In a series of VASP calculations with PBE, the bulk modulus and band gap were determined for 10 crystals of four elements, and the table summarizes the outcome.

```
crystal      structure  bulk modulus (GPa)  band gap (eV)
Sr3LiTaO6         R-3c               92.80           3.86
Sc2SnPbO6          R-3              122.30           3.04
MgZnGe2O6           R3              162.23           2.72
AlAuC2N4          C2/m               88.91           2.07
Ba2ZrPbO6        Fm-3m              126.39           1.92
Zr2Co2SbP          R3m              147.53           1.03
Zn4TeSe2S         P3m1               54.17           0.38
Zn3HgTe2Se2       P3m1               44.62           0.00
ZrTiPt2Si2      Pmn2_1              185.74           0.00
TaMnAlNi         F-43m              198.11           0.00
```

Comparing the bulk modulus with the band gap, we find no consistent pattern in these data. If only the 4 crystals that contain oxygen are considered, the average band gap is 2.88 eV, whereas the other crystals give an average of 0.58 eV.